Computed lattice parameter a and density of selected crystals of the CsCl type

For 9 crystals of the CsCl type, the lattice parameter a and density given below were obtained from PBE calculations performed in VASP. The column for mean atomic mass is derived from the formula and does not depend on the calculations.

```
crystal  a (Å)  density (g/cm³)  mean atomic mass (u)
RhO      2.760              9.4                 59.45
BeCd     3.108              6.7                 60.71
LiSm     3.784              4.8                 78.65
GdB      3.245              8.2                 84.03
MnSb     3.363              7.7                 88.35
CsCr     4.614              3.1                 92.45
NaLu     3.941              5.4                 98.98
HfGe     3.347             11.1                125.56
SrHf     3.993              6.9                133.06
```

Crystals with a higher mean atomic mass tend to have a larger lattice parameter a. The tendency does not hold for HfGe relative to LiSm: with 125.56 u against 78.65 u, HfGe has the higher mean atomic mass, but its lattice parameter a of 3.347 Å is smaller than that of LiSm, 3.784 Å. CsCr has the largest lattice parameter a in the table (4.614 Å), and RhO the smallest lattice parameter a (2.760 Å).